### Calculated formation energy and volume per atom across crystals that contain silver

The table below lists the formation energy and volume per atom of 13 crystals that contain silver, all calculated with r2SCAN in VASP 6.6.1.

```
crystal	formation energy (eV/atom)	volume per atom (Å³)
Ag5Br4F (I4/mmm)	-0.611	23.7
Cu2AgSn3 (R-3c)	0.070	20.2
Ag2AuSb (P3m1)	0.164	19.9
Y2CuAgO4 (P-3m1)	-2.589	15.9
La4MgIn3Ag8 (Pm-3m)	-0.374	23.4
Ni3AgSn2Sb (Cm)	-0.068	17.3
SrAgAs (P6_3/mmc)	-0.928	24.9
AlAgSe2 (Amm2)	-0.588	25.0
AgTe2Se (I4/mmm)	-0.010	25.9
La3Zn2Ag (P-3m1)	-0.309	27.0
LiAg2Sn (Heusler)	-0.206	18.1
InCu2Ag (Pm)	0.031	15.5
Ag3AsSe3 (R3c)	-0.137	23.9
```

The largest volume per atom in the table belongs to La3Zn2Ag (27.0 Å³). The smallest volume per atom belongs to InCu2Ag (15.5 Å³). In this table, formation energy and volume per atom show no clear relation to each other. The 3 crystals that contain copper have a mean volume per atom of 17.2 Å³. The rest average 22.9 Å³.